Listed below are 10 crystals that contain fluorine together with their elastic constant C33, shear modulus and elastic constant C11. These values were obtained from SevenNet-0 calculations in SevenNet.

| crystal | structure | C33 (GPa) | shear modulus (GPa) | C11 (GPa) |
|---|---|---|---|---|
| CdSnF4 | R-3m | 111 | 16 | 99.59 |
| Ca2SbF | P4/mmm | 76 | 20 | 65.06 |
| BaPbF6 | R-3m | 86 | 12 | 61.71 |
| RbCaCO3F | P-6m2 | 93 | 23 | 79.57 |
| MgZnNF | P-6m2 | 151 | 40 | 180.65 |
| Sr2NF | R-3m | 91 | 26 | 100.93 |
| NaScF4 | R-3m | 81 | 28 | 114.10 |
| RbNaBeF4 | P6_3 | 46 | 10 | 33.37 |
| Ca4OF6 | P4_2/nmc | 130 | 36 | 118.15 |
| RbHgCO3F | P-6m2 | 66 | 15 | 74.53 |

At 40 GPa, the shear modulus of MgZnNF is the highest in this set. That of RbNaBeF4, at 10 GPa, is the lowest. A tendency is apparent: where the shear modulus is higher, the elastic constant C11 is usually higher as well. The tendency is not followed by Ca2SbF and CdSnF4. Here Ca2SbF has the higher shear modulus, 20 GPa compared with 16 GPa, while its elastic constant C11 of 65.06 GPa is lower than the value of 99.59 GPa for CdSnF4.